The following density and Fermi velocity of 11 crystals that contain beryllium come from calculations I ran in GPAW with PBE.

\begin{tabular}{lrr}
\hline
crystal & density (g/cm³) & mean Fermi velocity (×10⁵ m/s) \\
\hline
BeCo2Si (Heusler) & 6.6 & 3.11 \\
BeCo (CsCl type) & 6.4 & 3.46 \\
BeNi (CsCl type) & 6.3 & 4.46 \\
BeTe (NiAs type) & 5.9 & 5.62 \\
BePt2Ge (Heusler) & 14.0 & 6.21 \\
BeNiCu2 (P4/mmm) & 7.5 & 6.44 \\
BeTe (rock salt) & 5.9 & 6.77 \\
Be2Sn (antifluorite) & 4.6 & 6.98 \\
BeGaPt2 (Heusler) & 14.3 & 7.33 \\
Be2B (antifluorite) & 2.0 & 9.57 \\
BeAu2 (I4/mmm) & 15.1 & 10.97 \\
\hline
\end{tabular}

The density ranges from 2.0 g/cm³ for Be2B to 15.1 g/cm³ for BeAu2. For these crystals, density and Fermi velocity appear unrelated.